## Crystals that contain molybdenum: density, volume per atom and formation energy

The table lists the density, volume per atom and formation energy of 16 crystals that contain molybdenum, calculated with PBEsol in GPAW. The mean atomic mass does not come from the calculations. It follows from the formula.

```
crystal     structure  density (g/cm³)  mean atomic mass (u)  volume per atom (Å³)  formation energy (eV/atom)
TiW2MoSi5          Cm             8.66                    72                 13.88                       -0.39
NbMoS4           Cmmm             4.67                    53                 18.80                       -0.77
Cu7Mo6           R-3m             9.99                    79                 13.05                        0.18
NbRu6Mo         P-6m2            11.79                    99                 14.00                       -0.08
CoMoSi4          Cmmm             5.80                    45                 12.75                       -0.28
RuMo2N3         P-6m2             9.36                    56                  9.90                       -0.17
W2Mo4Si3C3       P321             9.78                    73                 12.33                       -0.13
W3Mo2N5         P-6m2            13.49                    81                 10.01                       -0.39
ZrWMo            Imma            11.44                   124                 17.95                       -0.13
Ru3Mo           P-6m2            12.00                   100                 13.81                        0.04
Mo2AsP         Pmn2_1             8.22                    74                 15.03                       -0.48
TaWMo2P4        P-6m2             7.93                    85                 17.81                       -0.07
MoSi4C5          P3m1             4.11                    27                 10.85                        0.00
TaMo3           Pm-3n            12.04                   117                 16.17                        0.08
Ti4W3MoSi8         Pm             7.75                    66                 14.24                       -0.46
WMo3N4          P-6m2            11.12                    66                  9.85                       -0.58
```

The table shows a tendency for the density to increase with the mean atomic mass. TaWMo2P4 and WMo3N4 go against this tendency: TaWMo2P4 has the higher mean atomic mass (85 u against 66 u), yet its density is lower (7.93 g/cm³ against 11.12 g/cm³). TaWMo2P4 has heavier atoms than WMo3N4, yet it is less dense. The reason is the larger volume per atom of TaWMo2P4, 17.81 Å³ compared with 9.85 Å³, and density is mass per volume. W3Mo2N5 has the highest density in the table, 13.49 g/cm³, and MoSi4C5 the lowest, 4.11 g/cm³.

Calculations of this kind do not show whether all of these crystals can be made, and some of them exist only on paper.